The mean nearest-neighbour distance, density and formation energy given here for 8 crystals that contain molybdenum come from PBE calculations in Quantum ESPRESSO 7.5. Mean atomic masses follow from the formulas, not from the calculations.

| crystal | mean nearest-neighbour distance (Å) | density (g/cm³) | formation energy (eV/atom) | mean atomic mass (u) |
|---|---|---|---|---|
| ZrTiMo2Si4 (Pmm2) | 2.587 | 5.8 | −0.342 | 55 |
| Ta2Co3Mo3 (Amm2) | 2.580 | 11.8 | 0.170 | 103 |
| Nb2WMo3 (P3m1) | 2.767 | 11.0 | −0.077 | 110 |
| Ti3MoN2 (Imm2) | 2.029 | 5.9 | −1.082 | 45 |
| HfMoP2 (Imm2) | 2.508 | 8.6 | −0.938 | 84 |
| WMo4 (I4/mmm) | 2.648 | 11.6 | 0.344 | 114 |
| TiTaMo2 (Heusler) | 2.769 | 10.7 | −0.111 | 105 |
| FeMo3N4 (P2/m) | 2.131 | 8.5 | −0.262 | 50 |

Mean nearest-neighbour distance and mean atomic mass tend to rise together: a larger mean nearest-neighbour distance mostly means a higher mean atomic mass. Against this, TiTaMo2 has a larger mean nearest-neighbour distance than WMo4 (2.769 Å against 2.648 Å) but a lower mean atomic mass (105 u against 114 u). The mean nearest-neighbour distance of ZrTiMo2Si4 (2.587 Å) nearly matches that of Ta2Co3Mo3 (2.580 Å), while the mean atomic mass differs clearly, 55 u against 103 u.